**Band gaps of crystals of space group Imm2 that contain oxygen**

Below are 12 crystals of space group Imm2 that contain oxygen. Their band gaps were calculated with LAK. The program was VASP. The crystal structures were relaxed beforehand with PBEsol. Note the difference between the columns. The mean atomic mass follows from the formula, not from the calculations.

```json
[
  {"crystal": "NaNO2", "mean atomic mass (u)": 17.2, "band gap (eV)": 2.937},
  {"crystal": "TiSiO4", "mean atomic mass (u)": 23.3, "band gap (eV)": 4.589},
  {"crystal": "MgZnAl2Ga2O8", "mean atomic mass (u)": 29.4, "band gap (eV)": 4.480},
  {"crystal": "SiGe2SnO8", "mean atomic mass (u)": 35.0, "band gap (eV)": 2.878},
  {"crystal": "ZnAl2Ga2CdO8", "mean atomic mass (u)": 35.7, "band gap (eV)": 3.437},
  {"crystal": "SrHfAl2O6", "mean atomic mass (u)": 41.6, "band gap (eV)": 4.758},
  {"crystal": "TaNbV2O8", "mean atomic mass (u)": 42.0, "band gap (eV)": 0.489},
  {"crystal": "VMoSn2O8", "mean atomic mass (u)": 42.7, "band gap (eV)": 0.000},
  {"crystal": "BaSrRu2O6", "mean atomic mass (u)": 52.3, "band gap (eV)": 0.000},
  {"crystal": "W2SiSnO8", "mean atomic mass (u)": 53.5, "band gap (eV)": 0.000},
  {"crystal": "TiNbIr2O8", "mean atomic mass (u)": 54.4, "band gap (eV)": 0.000},
  {"crystal": "NbIr2RuO8", "mean atomic mass (u)": 58.9, "band gap (eV)": 0.000}
]
```

Compare the band gap with the mean atomic mass. Where the band gap is larger, the mean atomic mass tends to be lower. An exception is SrHfAl2O6. Its band gap of 4.758 eV is larger than the 2.937 eV of NaNO2. Its mean atomic mass of 41.6 u is higher than the 17.2 u of NaNO2. Split the table into two groups. The 3 crystals that contain aluminium have a mean band gap of 4.225 eV. The rest have a mean of 1.210 eV.